# Worked example: the density of states near the Fermi level and volume per atom of crystals of space group Pmm2

In this example we consider 14 crystals of space group Pmm2. For each of them the density of states near the Fermi level and volume per atom were calculated at the PBEsol level using VASP, and the results are collected in the following table.

```json
[
  {"crystal": "RuOsB4", "DOS within 0.2 eV of the Fermi level (states/eV per atom)": 0.2, "volume per atom (Å³)": 8.97},
  {"crystal": "Fe2CoNi", "DOS within 0.2 eV of the Fermi level (states/eV per atom)": 0.9, "volume per atom (Å³)": 10.73},
  {"crystal": "Hf2TaNbN4", "DOS within 0.2 eV of the Fermi level (states/eV per atom)": 0.3, "volume per atom (Å³)": 10.85},
  {"crystal": "NiRu", "DOS within 0.2 eV of the Fermi level (states/eV per atom)": 1.3, "volume per atom (Å³)": 11.94},
  {"crystal": "CoCu2Ag", "DOS within 0.2 eV of the Fermi level (states/eV per atom)": 0.9, "volume per atom (Å³)": 12.58},
  {"crystal": "Al4NiCu2Ir", "DOS within 0.2 eV of the Fermi level (states/eV per atom)": 0.3, "volume per atom (Å³)": 12.79},
  {"crystal": "CrMoO6", "DOS within 0.2 eV of the Fermi level (states/eV per atom)": 0.2, "volume per atom (Å³)": 13.75},
  {"crystal": "TiVSiGe", "DOS within 0.2 eV of the Fermi level (states/eV per atom)": 0.6, "volume per atom (Å³)": 14.27},
  {"crystal": "V3GeSnC3", "DOS within 0.2 eV of the Fermi level (states/eV per atom)": 0.5, "volume per atom (Å³)": 14.28},
  {"crystal": "Ti3MoSi2Ge2", "DOS within 0.2 eV of the Fermi level (states/eV per atom)": 0.5, "volume per atom (Å³)": 15.05},
  {"crystal": "CuPd2Sn", "DOS within 0.2 eV of the Fermi level (states/eV per atom)": 0.4, "volume per atom (Å³)": 15.14},
  {"crystal": "Ni3Ag3Sn2", "DOS within 0.2 eV of the Fermi level (states/eV per atom)": 0.6, "volume per atom (Å³)": 15.24},
  {"crystal": "Zn3In2Pt3", "DOS within 0.2 eV of the Fermi level (states/eV per atom)": 0.3, "volume per atom (Å³)": 16.14},
  {"crystal": "Sc2ZnAuGe2", "DOS within 0.2 eV of the Fermi level (states/eV per atom)": 0.4, "volume per atom (Å³)": 17.26}
]
```

The volume per atom does not follow the density of states near the Fermi level in any clear way here. The 4 crystals that contain germanium have a mean volume per atom of 15.21 Å³, while the others have a mean of 12.81 Å³.